Calculated density of states near the Fermi level and maximum atomic spin moment for point defects in crystals that contain platinum

We consider 7 point defects in crystals that contain platinum. Their density of states near the Fermi level and maximum atomic spin moment were computed in SIESTA at the LDA level and are listed below. Each structure had first been relaxed with a different method, r2SCAN.

```
crystal     crystal structure                            defect  DOS within 0.4 eV of the Fermi level (states/eV per atom)  max. spin moment of an atom (μB)
MnPt3              Cu3Au type        Al-doped, cell of 32 atoms                                                      0.822                             3.774
Sc2MnPt9               P4/mmm  H interstitial, cell of 25 atoms                                                      0.663                             3.651
Fe3Ni5Pt4                Pmmm                            25% Zn                                                      0.980                             3.031
Al3NiPt                  P3m1        Mn-doped, cell of 30 atoms                                                      0.327                             2.463
Ni3Pt              Cu3Au type        Au-doped, cell of 32 atoms                                                      1.586                             0.627
VPt3                   I4/mmm        Au-doped, cell of 32 atoms                                                      0.937                             0.608
CoNiPt2Si2                R3m                            25% Zn                                                      0.733                             0.243
```

Of all entries, Al-doped MnPt3 has the largest maximum atomic spin moment (3.774 μB). At the other end stands CoNiPt2Si2 with 25% Zn, with 0.243 μB. Here the density of states near the Fermi level does not follow the maximum atomic spin moment in any clear way.